For each of 6 crystals of space group I4/mcm, the table lists the density, mean nearest-neighbour distance and lattice parameter c. These are computed values, obtained with N12 as implemented in VASP.

| crystal | density (g/cm³) | mean nearest-neighbour distance (Å) | c (Å) |
|---|---|---|---|
| In2Pt | 11.662 | 2.811 | 5.502 |
| In2Ir | 11.918 | 2.777 | 5.666 |
| In2Rh | 9.427 | 2.759 | 5.731 |
| In2Co | 8.887 | 2.660 | 5.575 |
| SrSnO3 | 6.444 | 2.153 | 8.205 |
| SrTiO3 | 5.209 | 2.084 | 7.785 |

Crystals with a higher density mostly have a larger mean nearest-neighbour distance as well. One exception is In2Ir. Its density is higher than that of In2Pt (11.918 g/cm³ against 11.662 g/cm³), and still its mean nearest-neighbour distance, at 2.777 Å, is smaller than that of In2Pt, at 2.811 Å.